# Densities of states near the Fermi level of crystals that contain cobalt

Using ABINIT, I obtained the densities of states near the Fermi level of 13 crystals that contain cobalt at the PBEsol level. These calculated values are listed in the table. For the geometries, I used structures relaxed beforehand with a different method, PBE. The mean atomic mass is given for reference and comes from the chemical formula, not from any calculation.

| crystal | structure | DOS within 0.2 eV of the Fermi level (states/eV per atom) | mean atomic mass (u) |
|---|---|---|---|
| AlCo | CsCl type | 0.43 | 42.96 |
| HfCo2PdSi4 | Pm | 0.45 | 64.39 |
| CoPtO2 | R-3m | 0.20 | 71.50 |
| CrCoGe2 | P2_1 | 0.77 | 64.05 |
| CoNiSi4 | P4/mmm | 0.19 | 38.33 |
| CoPtSi4 | P4/mmm | 0.22 | 61.06 |
| TaCo3 | Cu3Au type | 1.03 | 89.44 |
| TaAlCo2 | P4/mmm | 0.75 | 81.45 |
| CoBC | P-6m2 | 1.04 | 27.25 |
| VCoNiSi6 | I4mm | 0.32 | 37.45 |
| CoPtB2 | I-4m2 | 0.27 | 68.91 |
| NbAlCo2 | P4/mmm | 0.76 | 59.44 |
| CoAg | WC type | 1.17 | 83.40 |

Knowing the density of states near the Fermi level of a crystal here gives no clear indication of its mean atomic mass. The calculated density of states near the Fermi level is lowest for CoNiSi4, with 0.19 states/eV per atom, and highest for CoAg, with 1.17 states/eV per atom.